The 8 crystals of space group Pm that contain nitrogen in the table below are compared by their minimum direct gaps, which were computed with GPAW at the HSE06@PBE level. These calculations start from crystal structures which had been relaxed with PBEsol beforehand. It should be said that the mean atomic mass does not come from the calculations but simply from the formula of each crystal.

| crystal | minimum direct gap (eV) | mean atomic mass (u) |
|---|---|---|
| ZnAl2SiN4 | 4.0 | 25.4 |
| ZnAl2GeN4 | 3.0 | 31.0 |
| Ge5SnN8 | 2.9 | 42.4 |
| ZnAl2SnN4 | 2.2 | 36.8 |
| HfGe5N8 | 2.9 | 46.7 |
| Rb2PNO6 | 5.1 | 31.2 |
| YAlIn2N4 | 2.0 | 50.2 |
| YAl6GaN8 | 4.6 | 27.0 |

- At 5.1 eV, the minimum direct gap of Rb2PNO6 is the largest in the table, whereas YAlIn2N4 has the smallest minimum direct gap, with 2.0 eV.
- In most cases, the crystals with a larger minimum direct gap are the ones whose mean atomic mass is lower, so the two properties tend to change in opposite directions.
- One exception can be seen when comparing Rb2PNO6 with ZnAl2SiN4. Although Rb2PNO6 has the larger minimum direct gap (5.1 eV against 4.0 eV), its mean atomic mass of 31.2 u is higher than that of ZnAl2SiN4, which is 25.4 u.
- Moving down the group in ZnAl2SiN4 4.0 eV, ZnAl2GeN4 3.0 eV, ZnAl2SnN4 2.2 eV, where only one element is varied, the minimum direct gap becomes smaller with each step.